Using the unnamed code with r2SCAN, we computed the distance to the site's neighbours, maximum gap near the Fermi level and change in volume per atom of 19 gallium-doped crystals. The table gives the values.

```
crystal      crystal structure                      defect  mean distance to neighbours (Å)  max. gap near the Fermi level (eV)  change in volume (%)
Mg3BN3                P6_3/mmc  Ga-doped, cell of 56 atoms                           1.7318                                 1.6                  1.54
SiO2                    P3_221  Ga-doped, cell of 27 atoms                           1.8081                                 5.9                  3.43
CuBC4N4                  P-43m  Ga-doped, cell of 40 atoms                           1.8674                                 2.5                 −0.67
MgZnO2                   P-4m2  Ga-doped, cell of 32 atoms                           1.8842                                 2.4                  0.95
MnSiN2                  Pna2_1  Ga-doped, cell of 32 atoms                           1.9153                                 2.3                  0.85
Ca2SiO4                 I4/mmm  Ga-doped, cell of 35 atoms                           1.9312                                 5.0                  3.06
ZnAl2O4                 spinel  Ga-doped, cell of 56 atoms                           1.9777                                 4.6                  0.59
ZnWO4                     P2/c  Ga-doped, cell of 24 atoms                           2.0204                                 3.3                 −1.10
InBiO3                     R3c  Ga-doped, cell of 40 atoms                           2.0500                                 3.5                 −1.78
BeAg2SiS4                  I-4  Ga-doped, cell of 40 atoms                           2.2722                                 2.7                  0.65
ZnHgS2                  P6_3mc  Ga-doped, cell of 32 atoms                           2.3210                                 0.7                 −0.42
CdSiP2                   I-42d  Ga-doped, cell of 32 atoms                           2.3443                                 1.6                  0.84
CdS                   wurtzite  Ga-doped, cell of 36 atoms                           2.3782                                 1.5                 −0.33
ZnCdSi2P4                  I-4  Ga-doped, cell of 40 atoms                           2.4035                                 1.7                  0.06
Zn2Cd2HgS5                 R3m  Ga-doped, cell of 40 atoms                           2.4106                                 0.7                  1.12
Zn4Cd2Te3S3                 Cm  Ga-doped, cell of 36 atoms                           2.5383                                 1.0                 −0.40
Zn2CdSe3                P6_3mc  Ga-doped, cell of 36 atoms                           2.5503                                 1.0                  1.26
Mg2Cd2Te3Se                 C2  Ga-doped, cell of 32 atoms                           2.7696                                 1.4                 −0.08
CdTe                  wurtzite  Ga-doped, cell of 36 atoms                           2.7980                                 0.9                  0.02
```

For the 6 crystals that contain oxygen, the mean maximum gap near the Fermi level came to 4.1 eV, compared with 1.5 eV for the others. The maximum gap near the Fermi level and the distance to the site's neighbours mostly moved in opposite directions: where the maximum gap near the Fermi level was larger, the distance to the site's neighbours was usually smaller. Ga-doped InBiO3 and Ga-doped Mg3BN3 went against the tendency. The maximum gap near the Fermi level was larger for Ga-doped InBiO3 (3.5 eV) than for Ga-doped Mg3BN3 (1.6 eV), while the distance to the site's neighbours of Ga-doped InBiO3 (2.0500 Å) was larger than that of Ga-doped Mg3BN3 (1.7318 Å).